## Crystals that contain oxygen: calculated band gap and shortest interatomic distance

The entries of the following table give the band gap and shortest interatomic distance of 6 crystals that contain oxygen, as computed with PBE in the unnamed code.

\begin{tabular}{lrrr}
\hline
crystal & structure & band gap (eV) & shortest distance (Å) \\
\hline
CdO & rock salt & 0.0 & 2.384 \\
FeO & rock salt & 0.0 & 2.155 \\
RhAgO2 & R-3m & 0.5 & 2.056 \\
HgO & P3\_121 & 1.6 & 2.032 \\
MgO & P4\_2/mnm & 3.4 & 1.971 \\
TiO2 & C2/m & 2.8 & 1.773 \\
\hline
\end{tabular}

Sorting the crystals by band gap reveals a general tendency for the shortest interatomic distance to be smaller where the band gap is larger. The trend does not hold for every pair. For MgO the band gap is 3.4 eV, larger than the 2.8 eV of TiO2, but the shortest interatomic distance of MgO is 1.971 Å, which is larger than the 1.773 Å found for TiO2.